Calculated mean nearest-neighbour distance, ionisation energy and surface energy for films that contain oxygen

Below are mean nearest-neighbour distance, ionisation energy and surface energy of 8 films that contain oxygen. All values were calculated with LDA using Quantum ESPRESSO.

| crystal | crystal structure | film | mean nearest-neighbour distance (Å) | ionisation energy (eV) | surface energy (J/m²) |
|---|---|---|---|---|---|
| RbScO2(11-20) | R-3m | 9.6 Å | 2.189 | 3.85 | 1.02 |
| SiO2(001) | P4_12_12 | 6.9 Å | 1.574 | 8.17 | 2.29 |
| HfO2(010) | P2_1/c | 7.7 Å | 1.995 | 3.94 | 3.03 |
| GaInO3(10-10) | P6_3/mmc | 5.7 Å | 1.938 | 6.65 | 1.08 |
| TaNO(001) | P2_1/c | 7.6 Å | 1.945 | 7.20 | 2.15 |
| MgZn2O3(100) | C2/m | 13.4 Å | 2.043 | 4.92 | 2.06 |
| TiO2(100) | C2/m | 5.8 Å | 1.825 | 8.28 | 0.64 |
| WPbO4(001) | I4_1/a | 11.6 Å | 1.906 | 7.13 | 0.41 |

Crystals with a higher ionisation energy mostly have a smaller mean nearest-neighbour distance. The trend breaks for TaNO(001) and GaInO3(10-10). Although the ionisation energy of TaNO(001) is higher, at 7.20 eV against 6.65 eV, its mean nearest-neighbour distance of 1.945 Å is larger than the 1.938 Å of GaInO3(10-10).